**The maximum atomic spin moment and maximum gap near the Fermi level of germanium vacancies**

The following table holds results for 7 germanium vacancies, namely their maximum atomic spin moment and maximum gap near the Fermi level. These were computed with LDA in VASP. Before these calculations, the structures had been relaxed with a different method, PBEsol.

| crystal | crystal structure | defect | max. spin moment of an atom (μB) | max. gap near the Fermi level (eV) |
|---|---|---|---|---|
| Si2GeN4 | Cc | Ge vacancy, cell of 27 atoms | 0.470 | 2.826 |
| SiGe5N8 | Pm | Ge vacancy (site 3 of 5), cell of 27 atoms | 0.728 | 1.810 |
| Ge2SiN4 | Imma | Ge vacancy (4-fold site), cell of 27 atoms | 0.001 | 1.733 |
| GeO2 | P3_221 | Ge vacancy, cell of 26 atoms | 0.824 | 1.681 |
| GeSnO4 | Pmn2_1 | Ge vacancy, cell of 23 atoms | 0.592 | 1.290 |
| GeC | – | Ge vacancy, sheet, cell of 31 atoms | 0.469 | 0.985 |
| Ge5SnN8 | Pm | Ge vacancy (site 1 of 5), cell of 27 atoms | 0.642 | 0.910 |

Knowing the maximum gap near the Fermi level of a crystal in this set says little about its maximum atomic spin moment. At 0.824 μB, the maximum atomic spin moment of the Ge vacancy in GeO2 is the largest in this set, while the Ge vacancy in Ge2SiN4 has the smallest maximum atomic spin moment, 0.001 μB.